### A table of minimum direct gaps for crystals of two elements

Below are 12 crystals of two elements with their minimum direct gaps, calculated with r2SCAN using GPAW. The geometries used here had been relaxed with rev-vdW-DF2 first. The mean atomic mass is set by the formula alone, not by the calculations.

```
crystal  structure  mean atomic mass (u)  minimum direct gap (eV)
GeTe      wurtzite                   100                     1.00
GeTe          Pnma                   100                     0.26
GaTe      P6_3/mmc                    99                     0.95
PbBr2       P6_3mc                   122                     2.91
AlP       P6_3/mmc                    29                     1.31
GaP       P6_3/mmc                    50                     1.15
CaCl2         R-3m                    37                     6.25
BN            Fmm2                    12                     5.14
AlN       P6_3/mmc                    20                     3.14
PbS      rock salt                   120                     0.62
ZnCl2         R-3m                    45                     4.96
GeS           Cmcm                    52                     1.15
```

Where the mean atomic mass is higher, the minimum direct gap is usually smaller. PbBr2 and GaTe run the other way. The mean atomic mass of PbBr2, at 122 u, is higher than the 99 u of GaTe, yet the minimum direct gap of PbBr2 is larger, at 2.91 eV against 0.95 eV. Averaged over the 3 crystals that contain tellurium, the minimum direct gap is 0.74 eV. For the others it is 2.96 eV. By minimum direct gap, CaCl2 comes out on top with 6.25 eV and GeTe (Pnma) at the bottom with 0.26 eV.